Calculated with r2SCAN+rVV10 in VASP, the density and mean nearest-neighbour distance of 13 crystals of space group R3m are collected in the table below.

| crystal | density (g/cm³) | mean nearest-neighbour distance (Å) |
|---|---|---|
| Ge2Bi4Te5Se3 | 7.543 | 2.937 |
| HgPbS2 | 7.343 | 2.597 |
| CdPbSeS | 7.319 | 2.824 |
| GaGe2SbTe5 | 6.268 | 2.854 |
| InBSbAs | 6.229 | 2.284 |
| CdSiN2 | 5.775 | 1.827 |
| ScAsTe2Se | 5.681 | 2.792 |
| In2B3PN4 | 5.603 | 1.757 |
| PdBrCl | 5.572 | 2.557 |
| AsP | 4.609 | 2.419 |
| Si2GeC2 | 4.030 | 1.951 |
| Si7Ge2C5 | 3.605 | 1.956 |
| MgSO | 2.795 | 1.876 |

Crystals with a higher density mostly have a larger mean nearest-neighbour distance as well. CdSiN2 and AsP run against this tendency: CdSiN2 has the higher density (5.775 g/cm³ against 4.609 g/cm³), yet its mean nearest-neighbour distance is smaller, 1.827 Å against 2.419 Å. ScAsTe2Se and In2B3PN4 have nearly the same density, 5.681 g/cm³ and 5.603 g/cm³, but clearly different mean nearest-neighbour distances: 2.792 Å and 1.757 Å. For the rest of the table the mean density is 5.183 g/cm³, compared with 6.848 g/cm³ for the 3 crystals that contain selenium. At 7.543 g/cm³, the density of Ge2Bi4Te5Se3 is the highest in the set, and at 2.795 g/cm³, that of MgSO is the lowest.